## Density of states near the Fermi level, density and mean nearest-neighbour distance for a set of crystals that contain tungsten

Using VASP 6.6.1 with PBE+D3(BJ), we calculated the density of states near the Fermi level, density and mean nearest-neighbour distance of 12 crystals that contain tungsten. Here are the numbers. The mean atomic mass needs no calculation of this kind, since the formula fixes it.

| crystal | DOS within 0.2 eV of the Fermi level (states/eV per atom) | mean atomic mass (u) | density (g/cm³) | mean nearest-neighbour distance (Å) |
|---|---|---|---|---|
| WSe3 (P4/nmm) | 0.34 | 105 | 5.3 | 2.35 |
| NbWMoS6 (Cm) | 0.34 | 63 | 6.0 | 2.41 |
| NbW2SeS5 (Cm) | 0.34 | 78 | 7.2 | 2.42 |
| NbWSe2S2 (P-6m2) | 0.47 | 83 | 7.2 | 2.50 |
| TaWS4 (Cm) | 0.41 | 82 | 7.6 | 2.42 |
| ZrWSe4 (P2/m) | 0.52 | 98 | 7.7 | 2.59 |
| NbWTe2S2 (P-6m2) | 0.66 | 99 | 7.9 | 2.61 |
| ReWS4 (Cm) | 0.43 | 83 | 8.0 | 2.39 |
| TaWSe2S2 (P-6m2) | 0.44 | 98 | 8.4 | 2.50 |
| NbWTe2Se2 (P-6m2) | 0.80 | 115 | 8.5 | 2.67 |
| WPBr (P-6m2) | 0.82 | 98 | 9.2 | 2.55 |
| W2Se (P4/nmm) | 0.56 | 149 | 14.4 | 2.66 |

On the whole, the mean nearest-neighbour distance goes up with the density of states near the Fermi level: where the density of states near the Fermi level is higher, the mean nearest-neighbour distance is mostly larger too. For WPBr against W2Se it works the other way: the higher density of states near the Fermi level belongs to WPBr (0.82 states/eV per atom against 0.56 states/eV per atom), but the mean nearest-neighbour distance of WPBr is smaller (2.55 Å against 2.66 Å). The mean nearest-neighbour distance is largest for NbWTe2Se2 (2.67 Å) and smallest for WSe3 (2.35 Å). Keep in mind that these calculations say nothing about whether each crystal can actually be made. Some are known only on paper.